**Crystals of the NiAs type: lattice parameter c, density and volume per atom**

I calculated the lattice parameter c, density and volume per atom of 11 crystals of the NiAs type with PBE, using VASP 6.6.1, and collected the results in the table below. The mean atomic mass is not a result of the calculations. It follows directly from each formula.

| crystal | c (Å) | density (g/cm³) | volume per atom (Å³) | mean atomic mass (u) |
|---|---|---|---|---|
| PdS | 5.76 | 6.978 | 16.48 | 69 |
| InN | 5.71 | 7.956 | 13.44 | 64 |
| InTe | 7.69 | 6.399 | 31.45 | 121 |
| InAs | 6.87 | 6.524 | 24.15 | 95 |
| PdSe | 5.76 | 8.215 | 18.74 | 93 |
| ZnIr | 4.93 | 12.175 | 17.57 | 129 |
| LaTe | 8.10 | 6.358 | 34.80 | 133 |
| ZnSe | 6.18 | 6.122 | 19.58 | 72 |
| RhGe | 5.58 | 8.985 | 16.22 | 88 |
| ZnTe | 6.71 | 6.608 | 24.25 | 96 |
| PdTe | 5.73 | 8.819 | 22.03 | 117 |

Crystals with a larger lattice parameter c mostly have a larger volume per atom as well. InN has a larger lattice parameter c than ZnIr (5.71 Å against 4.93 Å), yet its volume per atom is smaller (13.44 Å³ against 17.57 Å³). With lattice parameter c values of 5.71 Å and 5.73 Å, InN and PdTe are almost alike in this respect. Their volume per atom values, 13.44 Å³ and 22.03 Å³, are not. I find the largest volume per atom for LaTe (34.80 Å³) and the smallest volume per atom for InN (13.44 Å³). The volume per atom rises at each step along PdS 16.48 Å³, PdSe 18.74 Å³, PdTe 22.03 Å³, where one element moves down its group.

PBE usually gives volumes slightly larger than measured ones, and so densities that are slightly too low.